Calculations with PBE in VASP give the density and volume per atom of 11 crystals that contain arsenic. The table collects the results. Unlike the other columns, the mean atomic mass requires no calculation. The formula determines it.

| crystal | structure | density (g/cm³) | mean atomic mass (u) | volume per atom (Å³) |
|---|---|---|---|---|
| CsAs2 | fluorite | 4.131 | 94.3 | 37.9 |
| YSb3As4 | Pm-3m | 5.973 | 94.2 | 26.2 |
| AgAs | P6_3/mmc | 6.332 | 91.4 | 24.0 |
| Nb3As4 | P-43m | 5.703 | 82.6 | 24.1 |
| AlGa2As3 | P6_3mc | 4.584 | 65.2 | 23.6 |
| Cr3As2 | P3m1 | 7.088 | 61.2 | 14.3 |
| B3As5 | R3m | 2.274 | 50.9 | 37.2 |
| Ca3As | P4/mmm | 1.830 | 48.8 | 44.3 |
| Sc7As | P-3m1 | 3.282 | 48.7 | 24.6 |
| Si5As3 | Im-3m | 4.600 | 45.6 | 16.5 |
| BAs | P4_2/mnm | 4.823 | 42.9 | 14.8 |

Among these crystals, the density of Cr3As2 is highest, namely 7.088 g/cm³. That of Ca3As is lowest, namely 1.830 g/cm³. On the whole, the density is lower where the volume per atom is larger. This is a tendency, not a law.

Not every pair follows this. YSb3As4 has a volume per atom of 26.2 Å³, and AlGa2As3 one of 23.6 Å³. The density of YSb3As4 is higher, however, at 5.973 g/cm³ compared with 4.584 g/cm³. Why is YSb3As4 denser than AlGa2As3, when its volume per atom is larger? The answer lies in the mean atomic mass, 94.2 u for YSb3As4 and 65.2 u for AlGa2As3. Density is this mass divided by the volume per atom.